In the table, calculated values of the band gap and median optical transition energy are given for 6 crystals that contain oxygen. The calculations were performed with VASP at the MVS level. The geometries used were obtained from a preceding relaxation with r2SCAN+rVV10. The mean atomic mass was determined from the formula of each crystal, not from the calculations.

```
crystal	band gap (eV)	median optical transition energy (eV)	mean atomic mass (u)
SnPb5O8 (P-1)	3.049	6.0	91.62
Ge2O3 (R-3)	3.322	8.6	38.65
Sn2O3 (R-3)	2.544	6.5	57.08
PdGeO3 (C2/m)	0.756	6.2	45.41
GePb5O8 (P-1)	2.807	5.9	88.33
GeSnO3 (R-3)	3.091	7.9	47.87
```

The median optical transition energy ranges from 5.9 eV for GePb5O8 to 8.6 eV for Ge2O3. Where the mean atomic mass is higher, the median optical transition energy is mostly lower. Not every pair fits. For SnPb5O8 the mean atomic mass is 91.62 u and the median optical transition energy is 6.0 eV. For GePb5O8 they are 88.33 u and 5.9 eV. The median optical transition energy of SnPb5O8 is higher, although its mean atomic mass is higher.